For 15 crystals that contain indium, the table gives the density and volume per atom calculated with GFN1-xTB in tblite. The mean atomic mass is not a calculated result but follows from the formula.

```json
[
  {"crystal": "ScGa3In4N8 (Pm)", "mean atomic mass (u)": 51.59, "density (g/cm³)": 6.240, "volume per atom (Å³)": 13.73},
  {"crystal": "In4AsN3 (Amm2)", "mean atomic mass (u)": 72.03, "density (g/cm³)": 6.165, "volume per atom (Å³)": 19.40},
  {"crystal": "InB3As4 (P-43m)", "mean atomic mass (u)": 55.87, "density (g/cm³)": 5.654, "volume per atom (Å³)": 16.41},
  {"crystal": "Ga3InAs4 (Cm)", "mean atomic mass (u)": 77.96, "density (g/cm³)": 5.334, "volume per atom (Å³)": 24.27},
  {"crystal": "Ga3InAs4 (Amm2)", "mean atomic mass (u)": 77.96, "density (g/cm³)": 5.319, "volume per atom (Å³)": 24.34},
  {"crystal": "Al2In3As5 (R3m)", "mean atomic mass (u)": 77.30, "density (g/cm³)": 5.154, "volume per atom (Å³)": 24.91},
  {"crystal": "AlIn3As3P (R3m)", "mean atomic mass (u)": 78.40, "density (g/cm³)": 5.119, "volume per atom (Å³)": 25.43},
  {"crystal": "GaInAsP (Pmn2_1)", "mean atomic mass (u)": 72.61, "density (g/cm³)": 4.945, "volume per atom (Å³)": 24.38},
  {"crystal": "Al3In2As5 (R3m)", "mean atomic mass (u)": 68.52, "density (g/cm³)": 4.815, "volume per atom (Å³)": 23.63},
  {"crystal": "GaIn2AsP2 (I-4m2)", "mean atomic mass (u)": 72.71, "density (g/cm³)": 4.791, "volume per atom (Å³)": 25.20},
  {"crystal": "Al3In2As4P (Imm2)", "mean atomic mass (u)": 64.12, "density (g/cm³)": 4.567, "volume per atom (Å³)": 23.32},
  {"crystal": "AlGa2In2As2P3 (Cm)", "mean atomic mass (u)": 63.88, "density (g/cm³)": 4.525, "volume per atom (Å³)": 23.44},
  {"crystal": "Ga3In2AsP4 (Imm2)", "mean atomic mass (u)": 63.76, "density (g/cm³)": 4.454, "volume per atom (Å³)": 23.77},
  {"crystal": "Ga3InP4 (Cm)", "mean atomic mass (u)": 55.99, "density (g/cm³)": 4.012, "volume per atom (Å³)": 23.17},
  {"crystal": "Al2InAsP2 (Imm2)", "mean atomic mass (u)": 50.94, "density (g/cm³)": 3.659, "volume per atom (Å³)": 23.12}
]
```

Where the volume per atom is larger, the mean atomic mass tends to be higher too. Against the tendency, Ga3In2AsP4 has a larger volume per atom than In4AsN3 (23.77 Å³ against 19.40 Å³) and still a mean atomic mass that is lower, 63.76 u against 72.03 u. With 25.43 Å³, AlIn3As3P has the largest volume per atom listed, while ScGa3In4N8 has the smallest at 13.73 Å³.